### A table of computed change in volume per atom and distance to the site's neighbours for nitrogen-doped crystals

Computed values of the change in volume per atom and distance to the site's neighbours are given for 7 nitrogen-doped crystals. We used SevenNet-l3i5+D3(BJ) within SevenNet 0.13.0.

\begin{tabular}{lrrrr}
\hline
crystal & crystal structure & defect & change in volume (\%) & mean distance to neighbours (Å) \\
\hline
Sn2Se3S & P3m1 & N-doped, cell of 24 atoms & -4.7 & 2.191 \\
ZnBeSe2 & P3m1 & N-doped, cell of 36 atoms & -3.7 & 1.742 \\
SiC & P6\_3mc & N-doped, cell of 48 atoms & -0.2 & 1.898 \\
MgZnO2 & Pmmn & N-doped, −2\% biaxial strain in the (010) plane, cell of 32 atoms & 0.0 & 2.070 \\
BaTiO3 & R3m & N-doped, cell of 35 atoms & 0.1 & 1.927 \\
NaNbO3 & R3c & N-doped, cell of 30 atoms & 0.8 & 1.941 \\
TiSi3O8 & Immm & N-doped, cell of 36 atoms & 1.2 & 1.792 \\
\hline
\end{tabular}

The table gives no clear link between the change in volume per atom and the distance to the site's neighbours. The mean change in volume per atom is 0.5 % over the 4 crystals that contain oxygen. It is −2.9 % over the remaining crystals.